**Drude plasma energy and density of states near the Fermi level for a set of crystals that contain copper**

The Drude plasma energy and density of states near the Fermi level of 8 crystals that contain copper were calculated with VASP at the PBEsol level and are collected in the table.

| crystal | structure | Drude plasma energy (eV) | DOS within 0.2 eV of the Fermi level (states/eV per atom) |
|---|---|---|---|
| Y3Zn2Cu | P4/mmm | 3.42 | 1.0 |
| TiCuAg | P3m1 | 4.82 | 0.8 |
| AlCoCu2 | P3m1 | 5.21 | 0.7 |
| CuPt | Pmmn | 5.53 | 0.8 |
| Al3NiCuPt | P3m1 | 5.98 | 0.3 |
| Cu2Au2BiSb | I4mm | 6.92 | 0.4 |
| Cu2AgPt | R3m | 7.19 | 0.3 |
| In2CuAg | P-6m2 | 7.96 | 0.3 |

In2CuAg has the highest Drude plasma energy in the table (7.96 eV), and Y3Zn2Cu the lowest Drude plasma energy (3.42 eV). Crystals with a higher density of states near the Fermi level tend to have a lower Drude plasma energy. One exception is CuPt, whose density of states near the Fermi level of 0.8 states/eV per atom is higher than the 0.7 states/eV per atom of AlCoCu2, whilst its Drude plasma energy, 5.53 eV, is higher than 5.21 eV.